Work function, density of states near the Fermi level, mean nearest-neighbour distance and surface energy of films with (0001) faces from calculation

The table below gives the work function, density of states near the Fermi level, mean nearest-neighbour distance and surface energy for 14 films with (0001) faces. All values were obtained from PBEsol calculations carried out in VASP 6.6.1.

| crystal | crystal structure | film | work function (eV) | DOS within 0.2 eV of the Fermi level (states/eV per atom) | mean nearest-neighbour distance (Å) | surface energy (J/m²) |
|---|---|---|---|---|---|---|
| AlRh3(0001) | P6_3/mmc | 8.6 Å | 4.9 | 1.25 | 2.605 | 2.16 |
| TaSi2(0001) | P6_222 | 6.6 Å | 4.3 | 0.85 | 2.589 | 2.60 |
| NiSi2(0001) | CdI2 type | 10.6 Å | 5.4 | 0.47 | 2.369 | 1.75 |
| TaSiGe(0001) | P3_212 | 8.9 Å | 4.3 | 0.70 | 2.591 | 2.28 |
| Li3Ag(0001) | P6_3/mmc | 4.6 Å | 3.4 | 0.50 | 2.629 | 0.71 |
| Ti3Ag(0001) | P6_3/mmc | 7.2 Å | 4.4 | 1.85 | 2.782 | 1.90 |
| Zr2Ta3(0001) | R-3m | 4.9 Å | 3.2 | 1.90 | 2.647 | 2.00 |
| Ta2Co9Mo(0001) | R-3m | 6.1 Å | 5.1 | 1.56 | 2.461 | 3.11 |
| Ru(0001) | hcp | 12.7 Å | 5.1 | 0.97 | 2.586 | 3.00 |
| Sc(0001) | hcp | 12.7 Å | 3.5 | 2.54 | 3.124 | 1.40 |
| Y(0001) | hcp | 8.4 Å | 3.4 | 2.19 | 3.430 | 1.09 |
| Ni(0001) | hcp | 6.0 Å | 5.2 | 2.04 | 2.432 | 2.21 |
| Co2Ni(0001) | CdI2 type | 12.0 Å | 5.3 | 1.19 | 2.425 | 2.72 |
| Pb(0001) | hcp | 11.7 Å | 3.8 | 0.52 | 3.389 | 0.33 |

Of all entries, the work function is largest for NiSi2(0001), at 5.4 eV, and smallest for Zr2Ta3(0001), at 3.2 eV. In general, the work function decreases as the mean nearest-neighbour distance increases, so that a larger mean nearest-neighbour distance mostly goes with a smaller work function. This trend is not without exceptions. Pb(0001) has a larger mean nearest-neighbour distance than Zr2Ta3(0001) (3.389 Å against 2.647 Å), yet its work function is larger (3.8 eV against 3.2 eV). AlRh3(0001) and TaSi2(0001) provide another counterexample, since AlRh3(0001) combines the larger mean nearest-neighbour distance of the two (2.605 Å vs. 2.589 Å) with a work function that is larger than that of TaSi2(0001) (4.9 eV vs. 4.3 eV). Averaged over the 3 crystals that contain nickel, the work function is 5.3 eV, against 4.1 eV for the others. The mean nearest-neighbour distance of AlRh3(0001) (2.605 Å) is close to that of Li3Ag(0001) (2.629 Å), while the work function of AlRh3(0001) (4.9 eV) departs clearly from that of Li3Ag(0001) (3.4 eV).